Calculated values of band gap, ionisation energy and electron affinity are given below for 10 films that contain arsenic. All were obtained with PBEsol using VASP. All crystal structures had first been relaxed with PBE before the values were calculated.

```
crystal               crystal structure    film  band gap (eV)  ionisation energy (eV)  electron affinity (eV)
Cd2As2O7(110)                      C2/m  11.1 Å           1.74                    7.33                   5.584
AlGa2As3(11-20)                    P3m1   8.1 Å           1.05                    5.13                   4.084
Al3Ga2As5(11-20)                    R3m   8.1 Å           1.05                    5.23                   4.182
Ga3AlAs4(010)                        Cm   6.1 Å           0.86                    5.38                   4.519
AlGa3Sb2As2(11-20)                 P3m1  10.5 Å           0.84                    4.88                   4.038
AlGa2In3As3P3(10-10)               P31m  18.5 Å           0.64                    4.79                   4.145
Al3AsP2(100)                      I-4m2   5.9 Å           0.34                    5.52                   5.176
ZnSnAsP(11-20)                      R3m   8.3 Å           0.34                    4.93                   4.596
BAs(110)                    zinc blende  20.4 Å           0.24                    5.10                   4.860
Al4SbAsP2(010)                       Cm   6.1 Å           0.18                    5.30                   5.116
```

Of all entries, the ionisation energy is highest for Cd2As2O7(110) (7.33 eV) and lowest for AlGa2In3As3P3(10-10) (4.79 eV). The electron affinity is mostly larger where the ionisation energy is higher.

An exception is formed by AlGa2As3(11-20) and ZnSnAsP(11-20): the ionisation energy of AlGa2As3(11-20) (5.13 eV) is higher than that of ZnSnAsP(11-20) (4.93 eV), yet its electron affinity (4.084 eV) is smaller than that of ZnSnAsP(11-20) (4.596 eV). The ionisation energy of Al3Ga2As5(11-20) (5.23 eV) is nearly the same as that of Al4SbAsP2(010) (5.30 eV), but the electron affinity differs clearly: 4.182 eV against 5.116 eV.